Calculated minimum direct gap, ionisation energy and electron affinity of films that contain indium

The table lists the minimum direct gap, ionisation energy and electron affinity of 20 films that contain indium, all calculated with PBE+D3 in SIESTA. The crystal structures had been relaxed with PBEsol before these calculations.

```
crystal	crystal structure	film	minimum direct gap (eV)	ionisation energy (eV)	electron affinity (eV)
In5Sb2P3(100)	I-4m2	4.3 Å	1.118	4.62	3.502
AlGaInSb3(11-20)	P3m1	4.4 Å	1.386	4.77	3.511
Cs2InAgF6(110)	Fm-3m	12.7 Å	2.290	5.79	3.527
In5BiSb4(11-20)	R3m	9.3 Å	0.776	4.32	3.545
GaInP2(11-20)	P3m1	8.0 Å	1.913	5.34	3.613
GaIn2As2P(010)	Imm2	4.2 Å	1.112	4.85	3.735
AlIn2SbAs2(010)	Imm2	8.6 Å	0.877	4.56	3.795
In5SbAs4(100)	I-4m2	8.8 Å	0.824	4.64	3.820
Ga4InN5(10-10)	–	14 Å, In at the surface	0.635	4.58	3.944
Al2GaInSb4(010)	Cm	11.0 Å	0.800	4.53	3.957
GaIn3P4(11-20)	R3m	10.2 Å	1.379	5.07	3.980
InAlN2(11-20)	P3m1	9.9 Å	1.141	5.15	4.010
Ga2InSb2P(010)	Imm2	8.6 Å	0.198	4.30	4.101
Al2Ga2InP5(100)	Imm2	7.8 Å	1.657	5.23	4.112
Ga5InP6(010)	Cm	17.5 Å	1.465	5.22	4.187
AlGaInN3(001)	P2_1	9.8 Å	1.744	6.02	4.287
AlInO3(10-10)	P6_3/mmc	8.5 Å	1.548	5.70	4.294
GaIn2As3(11-20)	P3m1	6.3 Å	0.769	4.88	4.468
AlInCdO4(11-20)	R3m	5.0 Å	1.060	5.55	4.557
Al2In3As5(100)	Imm2	6.3 Å	0.700	5.07	4.563
```

Of all entries, Cs2InAgF6(110) shows the largest minimum direct gap and Ga2InSb2P(010) the smallest, with 2.290 eV and 0.198 eV respectively. In general, a higher ionisation energy goes with a larger minimum direct gap in this table. Compare Al2In3As5(100) and In5Sb2P3(100). Although the ionisation energy of Al2In3As5(100) is higher (5.07 eV against 4.62 eV), its minimum direct gap (0.700 eV) is smaller than the 1.118 eV of In5Sb2P3(100).